## Point defects in crystals that contain arsenic and their maximum gap near the Fermi level and defect formation energy

For 14 point defects in crystals that contain arsenic, the maximum gap near the Fermi level and defect formation energy given below were obtained from PBE calculations carried out in VASP.

```json
[
  {"crystal": "LiMgAs", "crystal structure": "half-Heusler", "defect": "Li-on-Mg antisite, cell of 48 atoms", "max. gap near the Fermi level (eV)": 1.39, "defect formation energy (eV)": 0.73},
  {"crystal": "AlAs", "crystal structure": "I-4m2", "defect": "Cu interstitial, +1.5% biaxial strain in the (001) plane, cell of 33 atoms", "max. gap near the Fermi level (eV)": 1.17, "defect formation energy (eV)": 1.95},
  {"crystal": "BAs", "crystal structure": "I-4m2", "defect": "B-on-As antisite, −0.8% biaxial strain in the (001) plane, cell of 32 atoms", "max. gap near the Fermi level (eV)": 1.04, "defect formation energy (eV)": 2.30},
  {"crystal": "Al8GaInAs10", "crystal structure": "Cm", "defect": "Al vacancy (site 3 of 8), cell of 39 atoms", "max. gap near the Fermi level (eV)": 0.99, "defect formation energy (eV)": 3.88},
  {"crystal": "GaAlAs2", "crystal structure": "Pmc2_1", "defect": "Al vacancy, cell of 31 atoms", "max. gap near the Fermi level (eV)": 0.68, "defect formation energy (eV)": 3.74},
  {"crystal": "Ga3As2P", "crystal structure": "P3m1", "defect": "P-on-As antisite (site 1 of 2), −0.75% biaxial strain in the (0001) plane, cell of 24 atoms", "max. gap near the Fermi level (eV)": 0.62, "defect formation energy (eV)": -0.17},
  {"crystal": "In2AsP", "crystal structure": "R3m", "defect": "P vacancy, +3% biaxial strain in the (0001) plane, cell of 27 atoms", "max. gap near the Fermi level (eV)": 0.61, "defect formation energy (eV)": 2.31},
  {"crystal": "Al2SbAs", "crystal structure": "R3m", "defect": "Sb-on-As antisite, cell of 28 atoms", "max. gap near the Fermi level (eV)": 0.55, "defect formation energy (eV)": 0.52},
  {"crystal": "Ga2In3As2P3", "crystal structure": "Cm", "defect": "As-on-In antisite (next to 1 As and 3 P), cell of 30 atoms", "max. gap near the Fermi level (eV)": 0.48, "defect formation energy (eV)": 1.67},
  {"crystal": "Ca2Mg4AsN3", "crystal structure": "Cm", "defect": "Ca interstitial, cell of 51 atoms", "max. gap near the Fermi level (eV)": 0.44, "defect formation energy (eV)": 2.26},
  {"crystal": "AlGa5As6", "crystal structure": "R3", "defect": "Ga-on-Al antisite, cell of 48 atoms", "max. gap near the Fermi level (eV)": 0.35, "defect formation energy (eV)": 0.28},
  {"crystal": "Al5GaInAs7", "crystal structure": "Cm", "defect": "As interstitial, cell of 29 atoms", "max. gap near the Fermi level (eV)": 0.26, "defect formation energy (eV)": 2.95},
  {"crystal": "ZnGeAs2", "crystal structure": "I-42d", "defect": "Ge interstitial, cell of 33 atoms", "max. gap near the Fermi level (eV)": 0.21, "defect formation energy (eV)": 2.69},
  {"crystal": "GaBAs2", "crystal structure": "R3m", "defect": "As-on-Ga antisite, cell of 28 atoms", "max. gap near the Fermi level (eV)": 0.20, "defect formation energy (eV)": 1.84}
]
```

With 3.88 eV, the Al vacancy in Al8GaInAs10 has the highest defect formation energy of all entries, whereas the defect formation energy of the P-on-As antisite in Ga3As2P, −0.17 eV, is the lowest. The maximum gap near the Fermi level shows no systematic dependence on the defect formation energy for these crystals. Among the entries, 4 crystals contain indium. Their mean defect formation energy is 2.70 eV, against 1.61 eV for the rest of the table. Although the defect formation energy of the B-on-As antisite in BAs, 2.30 eV, is almost equal to that of the Ca interstitial in Ca2Mg4AsN3, 2.26 eV, their maximum gaps near the Fermi level differ clearly, at 1.04 eV and 0.44 eV. The defects are neutral, and their energies refer to atoms exchanged with the pure elements.